This table holds the effective electron mass and layer spacing for 10 sheets that contain oxygen. None of it is measured: the numbers were computed with r2SCAN+rVV10, using VASP.

| crystal | form | electron mass (mₑ) | layer spacing (Å) |
|---|---|---|---|
| CrClO | 2 layers | 1.2 | 7.72 |
| NiH2O2 | 3 layers | 0.7 | 4.47 |
| PbO | 4 layers | 0.6 | 6.12 |
| B2O3 | 3 layers | 0.6 | 2.97 |
| SnPb3O4 | 2 layers | 0.5 | 5.07 |
| ZnPbO2 | 3 layers | 0.4 | 4.39 |
| GeO | 2 layers | 0.4 | 4.35 |
| CdH2O2 | 3 layers | 0.3 | 4.59 |
| Bi2BrClO2 | 2 layers | 0.3 | 7.87 |
| Tl2O | 2 layers | 0.2 | 6.45 |

The layer spacing ranges from 2.97 Å for B2O3 up to 7.87 Å for Bi2BrClO2. As far as this table goes, the layer spacing and the effective electron mass are not related in any obvious way. For CrClO the layer spacing is 7.72 Å and the effective electron mass is 1.2 mₑ. For Bi2BrClO2 the layer spacing is almost the same, 7.87 Å, but the effective electron mass is 0.3 mₑ.